Table of formation energies for crystals of two elements

PBEsol calculations in VASP gave the formation energies listed here for 12 crystals of two elements. The mean atomic mass was derived from the formula alone.

```
crystal	mean atomic mass (u)	formation energy (eV/atom)
Nb5C6 (P6_3/mcm)	48.8	-0.14
MnPd (R-3m)	80.7	0.07
Fe2Ni3 (R-3m)	57.6	0.00
TiZn2 (I4/mmm)	59.5	-0.20
PtS2 (Pa-3)	86.4	-0.21
NiC (Cmcm)	35.4	0.54
MoN (P-62m)	55.0	-0.41
AgSn4 (P-6m2)	116.5	0.01
PdSi (I4/mcm)	67.3	-0.42
Co3Ir (Cu3Au type)	92.3	0.04
HoSb (rock salt)	143.3	-0.90
Fe3Ni5 (Pm)	57.6	0.00
```

The formation energy ranged from -0.90 eV/atom for HoSb to 0.54 eV/atom for NiC. Across these crystals, the mean atomic mass showed no clear dependence on the formation energy. Averaged over the 3 crystals that contain nickel, the formation energy was 0.18 eV/atom. For the rest it was -0.24 eV/atom.